**Crystals of space group I-4 that contain selenium: band gap, lattice parameter c and mean nearest-neighbour distance**

Calculations with PBEsol in CP2K gave the band gap, lattice parameter c and mean nearest-neighbour distance shown here. The table contains 6 crystals of space group I-4 that contain selenium.

\begin{tabular}{lrrr}
\hline
crystal & band gap (eV) & c (Å) & mean nearest-neighbour distance (Å) \\
\hline
Al2CdSe4 & 1.955 & 10.82 & 2.46 \\
Cu2ZnSnSe4 & 0.000 & 11.42 & 2.44 \\
ZnAl2Se4 & 2.096 & 10.90 & 2.43 \\
LiZnPSe4 & 1.358 & 9.45 & 2.32 \\
HgAl2Se4 & 1.494 & 10.85 & 2.46 \\
HfZnCu2Se4 & 0.984 & 11.40 & 2.43 \\
\hline
\end{tabular}

Knowing the mean nearest-neighbour distance of a crystal here gives no clear hint about its band gap.